### Table of change in volume per atom and distance to the site's neighbours: point defects in crystals that contain germanium

Each row below is one of 15 point defects in crystals that contain germanium, with its change in volume per atom and distance to the site's neighbours as calculated by GPAW 26.7.0 using PBEsol.

| crystal | crystal structure | defect | change in volume (%) | mean distance to neighbours (Å) |
|---|---|---|---|---|
| MoGe2 | Pnma | 12.5% Sb | 3.6 | 2.8829 |
| RuGe | CsCl type | Pt-doped, cell of 32 atoms | 0.9 | 2.6668 |
| Si9GeC2 | P3m1 | 11.1% As | -0.2 | 2.3866 |
| CdGeAs2 | I-42d | Se-doped, cell of 32 atoms | 1.0 | 2.6351 |
| Ti5Ge3 | P6_3/mcm | 10% V | -1.5 | 2.5971 |
| GePb | zinc blende | 12.5% Al | -3.9 | 2.5283 |
| Si2GeN4 | P2_1/m | O-doped, cell of 28 atoms | 2.0 | 1.8942 |
| SiGe6Sn5 | P3m1 | 6.67% Sb | 0.7 | 2.7268 |
| Si3Ge5 | P-43m | 8.33% Ga | 0.4 | 2.4371 |
| GeSn2C | R3m | In-doped, cell of 28 atoms | -0.8 | 2.3599 |
| VGe3 | Pm-3n | 4.17% Si | -0.8 | 2.8827 |
| Ge4Te3S | Pm | 8.33% Bi | -0.1 | 2.9494 |
| WSiGe | P4/mmm | 25% Zn | 0.9 | 2.6732 |
| Si3Ge3Sn2 | P3m1 | Bi-doped, cell of 32 atoms | 1.1 | 2.6838 |
| CaGe2 | P6_3mc | Zn-doped, cell of 24 atoms | 0.2 | 2.4139 |

Among the crystals in the table, MoGe2 with 12.5% Sb has the largest change in volume per atom at 3.6 %, and GePb with 12.5% Al has the smallest at -3.9 %. We see no clear connection between change in volume per atom and distance to the site's neighbours across these crystals.